The table lists the Young's modulus and elastic constant C11 of 13 crystals that contain caesium, all calculated with PBE in VASP.

| crystal | Young's modulus (GPa) | C11 (GPa) |
|---|---|---|
| Cs2Rb2PI (R-3m) | 8.69 | 13 |
| CsRbAu2 (Heusler) | 15.56 | 20 |
| CsTlBr3 (cubic perovskite) | 16.48 | 28 |
| Cs2LaAgCl6 (Fm-3m) | 16.74 | 29 |
| CsRbAu2 (P4/mmm) | 16.78 | 21 |
| Cs2CdCl4 (I4/mmm) | 19.01 | 31 |
| CsNaCl2 (R-3m) | 19.61 | 22 |
| Cs2GePbCl6 (P4/mmm) | 28.52 | 51 |
| CsLiMoO4 (F-43m) | 32.14 | 41 |
| Cs2RbGaF6 (Fm-3m) | 36.39 | 62 |
| Cs2KGaF6 (Fm-3m) | 42.75 | 61 |
| CsCaH3 (cubic perovskite) | 45.41 | 48 |
| CsLi6BiO6 (R-3m) | 126.02 | 150 |

Of all entries, CsLi6BiO6 shows the highest elastic constant C11 and Cs2Rb2PI the lowest elastic constant C11. As a rule, though not without exceptions, a higher Young's modulus goes with a higher elastic constant C11 in this table. The tendency does not hold for CsRbAu2 (P4/mmm) and CsTlBr3. The Young's modulus of CsRbAu2 (P4/mmm) is higher (16.78 GPa against 16.48 GPa), but its elastic constant C11 is lower (21 GPa against 28 GPa).